The values in the table below are the electron affinity and effective electron mass of 9 single layers, calculated with r2SCAN+D3(BJ)-ATM using the unnamed plane-wave code.

| crystal | electron affinity (eV) | electron mass (mₑ) |
|---|---|---|
| GaS | 3.65 | 0.512 |
| CaBiS2F | 4.02 | 0.111 |
| GeBiTe3 | 4.10 | 0.130 |
| GaTeCl | 4.11 | 0.310 |
| InSe | 4.20 | 0.198 |
| MoS2 | 4.38 | 0.430 |
| CdMoTeO6 | 4.68 | 1.066 |
| ZrS3 | 4.79 | 0.548 |
| TiS3 | 5.04 | 0.618 |

The electron affinity follows the effective electron mass fairly well, in the sense that crystals whose effective electron mass is larger mostly have a larger electron affinity too. Not every pair fits, though. GaS has an effective electron mass of 0.512 mₑ and InSe one of 0.198 mₑ, so GaS is the one with the larger effective electron mass, and still its electron affinity of 3.65 eV is smaller than the 4.20 eV of InSe.